Films with (11-20) faces that contain copper: surface energy and mean nearest-neighbour distance

For 8 films with (11-20) faces that contain copper, the table gives the surface energy and mean nearest-neighbour distance. These are calculated values, obtained with EAM in LAMMPS.

```
crystal          crystal structure   film  surface energy (J/m²)  mean nearest-neighbour distance (Å)
Al7Cu(11-20)                  R-3m  4.3 Å                    1.2                                 2.71
CuAg(11-20)                   P3m1  5.5 Å                    1.1                                 2.56
CoCuPt(11-20)                 P3m1  5.3 Å                    2.4                                 2.50
CoNiCu(11-20)                 P3m1  6.3 Å                    2.0                                 2.47
Al4NiCu2(11-20)                R3m  5.5 Å                    1.3                                 2.57
AlNiCu(11-20)                 P3m1  5.4 Å                    1.5                                 2.50
CoCu(11-20)                WC type  6.1 Å                    2.0                                 2.47
Cu4Ag3Pt(11-20)                R3m  6.8 Å                    1.5                                 2.58
```

The mean nearest-neighbour distance mostly runs against the surface energy. Crystals whose surface energy is higher generally show a smaller mean nearest-neighbour distance. Compare Cu4Ag3Pt(11-20) with CuAg(11-20). The surface energy is 1.5 J/m² for Cu4Ag3Pt(11-20) and 1.1 J/m² for CuAg(11-20), so Cu4Ag3Pt(11-20) has the higher surface energy. Even so, its mean nearest-neighbour distance is larger: 2.58 Å against 2.56 Å.